We start with a table of 15 crystals that contain carbon. Its columns show the minimum optical phonon frequency and formation energy, each calculated with MACE at the MACE-MPA-0 level.

```
crystal              min. optical phonon at Γ (cm⁻¹)  formation energy (eV/atom)
Y3C2I (P-3m1)                                     40                      -0.712
Hf2Al3C2N3 (Imm2)                                -98                      -0.904
Si3CO8 (Fmm2)                                   -162                      -2.372
Mg2Co3Pt3C2 (P-4m2)                              -68                      -0.117
Lu2CoRuC2 (Pmmm)                                  70                      -0.349
ZrTa4C5 (Immm)                                    90                      -0.715
VMoSiC (P3m1)                                    151                      -0.209
TaNbWC3 (P3m1)                                   -28                      -0.334
CuHgC2O6 (R-3)                                    85                      -1.116
NbW2C3 (P-3m1)                                   -57                      -0.037
Mg2Co3Ni3C2 (P4mm)                                95                      -0.115
Mn2FeSnC (P4/mmm)                                114                      -0.044
CoAgC2 (Amm2)                                   -156                       0.980
TaMoC2 (P-6m2)                                   140                      -0.199
Si5PbC6 (P3m1)                                    77                       0.105
```

Of the crystals in the table, CoAgC2 has the highest formation energy, at 0.980 eV/atom, and Si3CO8 has the lowest, at -2.372 eV/atom. In this table, the minimum optical phonon frequency and the formation energy show no clear relation to each other. The mean formation energy is 0.100 eV/atom for the 4 crystals that contain cobalt, and -0.594 eV/atom for those that do not.

A word on reading the table: phonon frequencies listed as negative are really imaginary frequencies. Whenever one appears, the structure is not stable in this form.